## Notes on volume per atom and band gap of crystals of space group C2/m

The table below lists the volume per atom and band gap of 14 crystals of space group C2/m, which I calculated with rev-vdW-DF2 in Quantum ESPRESSO 7.5. The mean atomic mass needs no calculation beyond the formula itself.

| crystal | volume per atom (Å³) | band gap (eV) | mean atomic mass (u) |
|---|---|---|---|
| BaSn2PbF8 | 19.0 | 3.930 | 61.16 |
| CdSnBr4 | 31.7 | 2.136 | 91.79 |
| AlTe | 31.4 | 1.431 | 77.29 |
| O | 11.9 | 1.101 | 16.00 |
| Zr2Hf3S10 | 22.3 | 0.843 | 69.23 |
| ZrHfS4 | 22.3 | 0.783 | 66.33 |
| TeBr | 33.2 | 0.613 | 103.75 |
| PdGeO3 | 12.5 | 0.564 | 45.41 |
| GeP | 20.7 | 0.364 | 51.80 |
| CoAuBi4 | 24.9 | 0.000 | 181.97 |
| ReWS4 | 17.7 | 0.000 | 83.05 |
| CoPS3 | 17.3 | 0.000 | 37.22 |
| PtSeS | 19.4 | 0.000 | 102.04 |
| CoAuSb4 | 22.9 | 0.000 | 123.82 |

I get the largest volume per atom for TeBr, at 33.2 Å³, and the smallest volume per atom for O, at 11.9 Å³. On the whole, the mean atomic mass is higher where the volume per atom is larger. One pair that does not fit is CdSnBr4 (volume per atom 31.7 Å³, mean atomic mass 91.79 u) and CoAuSb4 (volume per atom 22.9 Å³, mean atomic mass 123.82 u). The volume per atom of CdSnBr4 is larger, and still its mean atomic mass is lower.